Computed band gap and energy above the bulk of sheets that contain bromine

We calculated the band gap and energy above the bulk of 15 sheets that contain bromine with PBE+D3(BJ) in Quantum ESPRESSO, and the table collects the results.

| crystal | form | band gap (eV) | energy above the bulk (J/m²) |
|---|---|---|---|
| Bi2I3Br3 | single layer | 2.68 | 0.184 |
| SnPbBr6 | 2 layers | 1.66 | 0.195 |
| Bi2I5Br | single layer | 2.56 | 0.195 |
| AlBr3 | single layer | 3.99 | 0.199 |
| CdHgBr4 | single layer | 2.18 | 0.203 |
| Cd3HgBr3Cl5 | 2 layers | 2.51 | 0.206 |
| ZnSnBr6 | 2 layers | 1.88 | 0.207 |
| ZnCdBr4 | single layer | 3.34 | 0.211 |
| MgCuBr3Cl | 2 layers | 0.00 | 0.235 |
| GaCuBr4 | 2 layers | 0.36 | 0.256 |
| Sb2IBrO2 | 2 layers | 1.07 | 0.329 |
| Ca2CuBr2O2 | 3 layers | 0.00 | 0.357 |
| Ag4I2BrCl | 2 layers | 1.35 | 0.362 |
| HgPBr | 2 layers | 0.00 | 0.444 |
| Sb2S2IBr | 2 layers | 1.67 | 0.493 |

- SnPbBr6 and Sb2S2IBr show that a similar band gap need not mean a similar energy above the bulk. The band gaps are 1.66 eV and 1.67 eV, the energies above the bulk 0.195 J/m² and 0.493 J/m².
- The band gap and the energy above the bulk tend to move in opposite directions: a larger band gap usually means a lower energy above the bulk.
- Sb2S2IBr and MgCuBr3Cl go against this tendency: Sb2S2IBr has the larger band gap (1.67 eV against 0.00 eV), yet its energy above the bulk, 0.493 J/m², is higher than that of MgCuBr3Cl, 0.235 J/m².